Calculated mean nearest-neighbour distance and Poisson's ratio of crystals that contain mercury

For 14 crystals that contain mercury, the mean nearest-neighbour distance and Poisson's ratio were calculated with PET-OMat-S in UPET, and the results are collected in the following table.

\begin{tabular}{lrr}
\hline
crystal & mean nearest-neighbour distance (Å) & Poisson's ratio \\
\hline
CdNi4HgO8 (I-4m2) & 1.992 & 0.354 \\
MgCd2HgS4 (I-42m) & 2.511 & 0.349 \\
ZnHg2Se3 (C2) & 2.515 & 0.246 \\
HgPd2Se3 (P-3m1) & 2.566 & 0.342 \\
Hg3SeS2 (P3m1) & 2.613 & 0.339 \\
Mg2Hg4Te3S3 (P3m1) & 2.654 & 0.342 \\
LiCuHgI4 (P222) & 2.690 & 0.298 \\
MgCdHg2Te3S (Aem2) & 2.699 & 0.337 \\
ZnCdHgTe3 (Cc) & 2.745 & 0.312 \\
GaAgHg2Te4 (I-42m) & 2.751 & 0.317 \\
Hg2TeSe (R3m) & 2.757 & 0.329 \\
Mn2HgTe3 (Imm2) & 2.760 & 0.336 \\
MnHg (CsCl type) & 2.885 & 0.386 \\
HgTe (wurtzite) & 2.886 & 0.317 \\
\hline
\end{tabular}

When the entries are compared, no systematic connection is found between the Poisson's ratio and the mean nearest-neighbour distance. Of all entries, the mean nearest-neighbour distance of HgTe is the largest, with 2.886 Å. The mean nearest-neighbour distance of CdNi4HgO8 is the smallest, with 1.992 Å.